The table below lists outward shift of the neighbours, gap between filled and empty levels and maximum atomic spin moment for 12 point defects in crystals that contain silicon, calculated with PBE in the unnamed code.

```
crystal    crystal structure                                      defect  mean outward shift of neighbours (Å)  gap between filled and empty levels (eV)  max. spin moment of an atom (μB)
LiCrSi2O6               C2/c         Si-on-Cr antisite, cell of 40 atoms                                  -0.2                                      0.00                               2.8
ZrHfSi2O8                 Pm  Si vacancy (site 2 of 2), cell of 23 atoms                                   0.2                                      0.08                               1.1
Y2Si2O7                 C2/m                Si vacancy, cell of 32 atoms                                   0.2                                      0.36                               0.9
TiSi2O6                   C2                Si vacancy, cell of 35 atoms                                   0.0                                      0.36                               0.7
SiO2                  C222_1                Si vacancy, cell of 35 atoms                                  -0.2                                      0.81                               0.7
SiGe4SnN8                R3m  Ge vacancy (4-fold site), cell of 27 atoms                                   0.1                                      0.00                               0.6
LiSiNO                Pca2_1         Li-on-Si antisite, cell of 32 atoms                                   0.2                                      0.16                               0.5
Si2GeSnO8               Cmmm                Si vacancy, cell of 23 atoms                                   0.2                                      0.00                               0.5
Mg2SiO4               spinel         Mg-on-Si antisite, cell of 56 atoms                                   0.3                                      0.00                               0.2
Mg2SiGeO6                 R3         Mg-on-Ge antisite, cell of 40 atoms                                   0.1                                      0.00                               0.2
ZnAl6SiN8                 Pm   N vacancy (site 5 of 6), cell of 31 atoms                                   0.0                                      0.37                               0.1
Si3N4                 P6_3/m   N vacancy (site 2 of 2), cell of 41 atoms                                  -0.1                                      0.00                               0.0
```

The maximum atomic spin moment ranges from 0.0 μB for the N vacancy in Si3N4 to 2.8 μB for the Si-on-Cr antisite in LiCrSi2O6. No clear connection between the maximum atomic spin moment and the gap between filled and empty levels is apparent in these data.